Calculations with PBE in the unnamed code supplied the elastic constant C13 and Young's modulus shown here for 10 crystals of space group P-42m.

| crystal | C13 (GPa) | Young's modulus (GPa) |
|---|---|---|
| Li6WSnS8 | 1.6 | 11.31 |
| Li6WGeS8 | 1.9 | 11.47 |
| Li6WSiS8 | 2.0 | 11.75 |
| Sc2HgS4 | 21.2 | 27.44 |
| In2HgS4 | 22.5 | 42.04 |
| Ga4SbAs2P | 39.9 | 93.61 |
| Al4SbAs2P | 47.2 | 95.04 |
| Si14GePb | 51.6 | 132.30 |
| ScAlIn2N4 | 118.7 | 153.49 |
| Si14GeC | 61.4 | 161.22 |

Crystals with a higher Young's modulus mostly have a higher elastic constant C13 as well, though not without exceptions. For Si14GeC (Young's modulus 161.22 GPa, elastic constant C13 61.4 GPa) and ScAlIn2N4 (Young's modulus 153.49 GPa, elastic constant C13 118.7 GPa), the tendency fails: the higher Young's modulus belongs to Si14GeC, yet its elastic constant C13 is lower. Along the series Li6WSiS8 11.75 GPa, Li6WGeS8 11.47 GPa, Li6WSnS8 11.31 GPa, only one element changes, moving down its group, and the Young's modulus falls at each step.